## Comparing point defects in crystals that contain lutetium by maximum atomic spin moment, change in volume per atom and maximum gap near the Fermi level

Here the calculated maximum atomic spin moment, change in volume per atom and maximum gap near the Fermi level are shown for 6 point defects in crystals that contain lutetium. The values come from PBE calculations carried out in the unnamed plane-wave code.

```
crystal     crystal structure                     defect  max. spin moment of an atom (μB)  change in volume (%)  max. gap near the Fermi level (eV)
LuGaIn2O6                  R3  N-doped, cell of 40 atoms                              0.59                 0.454                                 0.8
Lu2TaNbO8                  P2  P-doped, cell of 24 atoms                              0.37                13.615                                 1.5
LuScAl2O6               P-3m1  N-doped, cell of 30 atoms                              0.42                 0.698                                 3.3
LuScSi2O7                  C2  F-doped, cell of 33 atoms                              0.23                 1.795                                 4.6
La2Lu2Y2O9               P3m1  N-doped, cell of 45 atoms                              0.47                 0.184                                 3.4
La2LuYO6                   Pm  N-doped, cell of 40 atoms                              0.68                 0.264                                 2.7
```

Across most of the table, the crystals with a larger maximum atomic spin moment are the ones with a smaller change in volume per atom. One exception is N-doped LuGaIn2O6 compared with N-doped La2Lu2Y2O9: its maximum atomic spin moment is larger, 0.59 μB against 0.47 μB, but its change in volume per atom of 0.454 % is larger than the 0.184 % of N-doped La2Lu2Y2O9. The change in volume per atom ranges from 0.184 % for N-doped La2Lu2Y2O9 to 13.615 % for P-doped Lu2TaNbO8.